The work function and density of states near the Fermi level shown here for 9 films with (100) faces that contain nickel were not measured but calculated, with LDA as implemented in SIESTA. Structural relaxation had been carried out separately, with PBE, prior to these calculations.

\begin{tabular}{lrrrr}
\hline
crystal & crystal structure & film & work function (eV) & DOS within 0.2 eV of the Fermi level (states/eV per atom) \\
\hline
Ni3Pt(100) & C2/m & 8.5 Å & 5.37 & 1.79 \\
FeCoNi(100) & I4mm & 6.2 Å & 4.38 & 1.12 \\
Fe3Ni2Pt(100) & Cmmm & 5.5 Å & 4.74 & 1.07 \\
Hf2AlNi2(100) & P4/mbm & 3.5 Å & 3.54 & 0.99 \\
NbAl2Ni(100) & I-4m2 & 7.6 Å & 3.92 & 0.91 \\
NbNi3(100) & Pmmn & 6.4 Å & 4.78 & 0.52 \\
NiSb2(100) & Pnnm & 13.1 Å & 4.56 & 0.42 \\
Co3Ni2Si10(100) & C2/m & 11.0 Å & 4.94 & 0.37 \\
NiRuSi4(100) & C2/m & 18.8 Å & 5.11 & 0.34 \\
\hline
\end{tabular}

The density of states near the Fermi level ranged from 0.34 states/eV per atom for NiRuSi4(100) to 1.79 states/eV per atom for Ni3Pt(100). Ordering the crystals by work function did not bring their density of states near the Fermi level into any evident pattern.